Calculated Young's modulus, formation energy and Poisson's ratio of crystals that contain nitrogen

Here we summarize PBEsol calculations in GPAW 26.7.0 of the Young's modulus, formation energy and Poisson's ratio for 8 crystals that contain nitrogen.

```
crystal           Young's modulus (GPa)  formation energy (eV/atom)  Poisson's ratio
TiVN2 (P4/mmm)                   470.26                     -1.5054             0.26
Zr2N2O (I4/mmm)                  108.67                     -2.2166             0.38
ZrHf3N4 (P-6m2)                  435.08                     -1.8790             0.24
ScInN2 (R3m)                     124.22                     -0.8471             0.36
Al3PN2 (I-4m2)                   181.73                     -0.9187             0.29
MgGeN2 (I-42d)                   200.63                     -0.6472             0.29
TiTaN2 (P-3m1)                   527.34                     -1.3657             0.22
Sc5InN6 (P4/mmm)                 361.50                     -1.6848             0.21
```

Across the table, the formation energy does not follow the Poisson's ratio in any obvious way.